Values of density of states near the Fermi level, maximum zone-centre phonon frequency without LO shift, minimum optical phonon frequency and Drude plasma energy in crystals of space group P4/mmm

Using the unnamed code and r2SCAN, we obtained the density of states near the Fermi level, maximum zone-centre phonon frequency without LO shift, minimum optical phonon frequency and Drude plasma energy of 10 crystals of space group P4/mmm, listed in the table that follows.

| crystal | DOS within 0.2 eV of the Fermi level (states/eV per atom) | max. phonon at Γ, no LO shift (cm⁻¹) | min. optical phonon at Γ (cm⁻¹) | Drude plasma energy (eV) |
|---|---|---|---|---|
| TaWGe4 | 0.262 | 255.76 | 121.1 | 4.07 |
| Ta3GaRu2 | 0.561 | 219.78 | 65.0 | 4.17 |
| Nb2CuRu | 0.749 | 218.72 | 92.4 | 4.76 |
| Ta2CuW | 0.842 | 197.23 | 98.4 | 4.78 |
| TaAl4W | 0.709 | 356.52 | 109.1 | 4.80 |
| Cu2AgIr | 0.561 | 239.59 | 29.3 | 6.34 |
| NbW3 | 0.355 | 263.28 | 151.1 | 7.00 |
| CuIr2W | 0.744 | 232.79 | 103.7 | 7.36 |
| CuMo | 0.667 | 253.99 | 163.5 | 7.63 |
| TiTaCN | 0.334 | 614.91 | 215.4 | 7.70 |

The density of states near the Fermi level and the maximum zone-centre phonon frequency without LO shift largely run against each other here: a higher density of states near the Fermi level usually comes with a lower maximum zone-centre phonon frequency without LO shift. Compare TaAl4W and Ta3GaRu2. TaAl4W has the higher density of states near the Fermi level, 0.709 states/eV per atom against 0.561 states/eV per atom, yet the maximum zone-centre phonon frequency without LO shift of TaAl4W, at 356.52 cm⁻¹, is higher than the 219.78 cm⁻¹ of Ta3GaRu2. Averaged over the 5 crystals that contain copper, the density of states near the Fermi level is 0.713 states/eV per atom. For the remaining crystals it is 0.444 states/eV per atom. The density of states near the Fermi level ranges from 0.262 states/eV per atom for TaWGe4 to 0.842 states/eV per atom for Ta2CuW.